Calculations with optB88-vdW in SIESTA were carried out for 12 crystals that contain sulfur. The table lists the resulting Poisson's ratio, minimum direct gap and elastic constant C11.

```
crystal,structure,Poisson's ratio,minimum direct gap (eV),C11 (GPa)
CdHgS2,P3m1,0.3906,0.264,73
CdS,wurtzite,0.3760,1.135,80
CdS,zinc blende,0.3730,1.071,69
Mg5TeSe2S2,I-4m2,0.3469,2.185,74
Mg3Se2S,I-4m2,0.3406,2.832,79
HfSO,P2_13,0.3215,3.447,225
Pb4Se3S,Pm-3m,0.2643,0.507,125
GaInS2,P-6m2,0.2578,0.711,84
HfS2,CdI2 type,0.2233,1.770,147
PtS2,CdI2 type,0.2224,0.737,192
Mg4Se3S,Pm-3m,0.2072,2.064,126
Ge2SeS,R-3m,0.2010,0.226,109
```

As a rule, where the elastic constant C11 was higher, the Poisson's ratio was lower. Against the tendency, HfSO shows a higher elastic constant C11 than Ge2SeS (225 GPa vs. 109 GPa), while its Poisson's ratio is higher (0.3215 vs. 0.2010).